# The maximum zone-centre phonon frequency without LO shift and density of crystals that contain gallium

Using MACE-MPA-0+D3(BJ) in MACE 0.3.16, the maximum zone-centre phonon frequency without LO shift and density were calculated for 17 crystals that contain gallium, and these values make up the table below.

| crystal | max. phonon at Γ, no LO shift (cm⁻¹) | density (g/cm³) |
|---|---|---|
| GaB3PN3 (Cm) | 1049.9 | 3.2 |
| GaCuCl4 (C2/m) | 275.0 | 3.4 |
| AlGaS3 (R32) | 378.1 | 3.6 |
| Sc3Al4GaN8 (Cm) | 746.2 | 3.7 |
| AlGa2AsP2 (P3m1) | 425.5 | 4.0 |
| Ga3In5S8 (P3m1) | 316.9 | 4.3 |
| Ga2SeS (R3m) | 326.0 | 4.4 |
| AlGaInAs3 (P3m1) | 349.5 | 4.9 |
| GaCuBr4 (P2/m) | 218.4 | 5.0 |
| YMgGaO4 (I4mm) | 758.0 | 5.1 |
| GaIn3Se4 (Cm) | 251.3 | 5.2 |
| YSc3GaN5 (R3m) | 630.4 | 5.3 |
| Ga5InAs6 (P3m1) | 259.1 | 5.3 |
| AlGaIn2Se6 (P-6m2) | 335.6 | 5.5 |
| GaInO3 (Cmc2_1) | 668.4 | 6.0 |
| GaInO3 (Cm) | 714.1 | 6.3 |
| Y2GaInN4 (R3m) | 540.6 | 6.8 |

At 6.8 g/cm³, the density of Y2GaInN4 is the highest in the table, whereas GaB3PN3 has the lowest density, with 3.2 g/cm³. For these crystals, the maximum zone-centre phonon frequency without LO shift and the density vary without any clear connection to each other. A mean density of 5.5 g/cm³ is found for the 8 crystals that contain indium, against 4.2 g/cm³ for all the others.